I calculated the mean nearest-neighbour distance and density of 8 crystals that contain tin with PBE. The program used was the unnamed code. The results are collected in the table.

| crystal | structure | mean nearest-neighbour distance (Å) | density (g/cm³) |
|---|---|---|---|
| Rb2Sn2O3 | R-3m | 2.3781 | 4.396 |
| SiGeSnN4 | P2_1/m | 1.8172 | 4.900 |
| SiGe5Sn6 | Cm | 2.5978 | 5.144 |
| Ge2Sn3 | R-3m | 2.6843 | 5.305 |
| Ba2TiSnO6 | Pmm2 | 2.1469 | 6.399 |
| TlAuSnF6 | P3m1 | 2.1402 | 6.693 |
| HfCd2SnO6 | R3 | 2.1063 | 7.901 |
| FeAgSnSb | Pmn2_1 | 2.7056 | 8.259 |

In this table, the density and the mean nearest-neighbour distance are not clearly related. Of the crystals in the table, 3 contain germanium. Their mean density is 5.116 g/cm³. The mean density of all others is 6.730 g/cm³. Of all crystals in the table, FeAgSnSb has the highest density, at 8.259 g/cm³. Rb2Sn2O3 has the lowest density, at 4.396 g/cm³.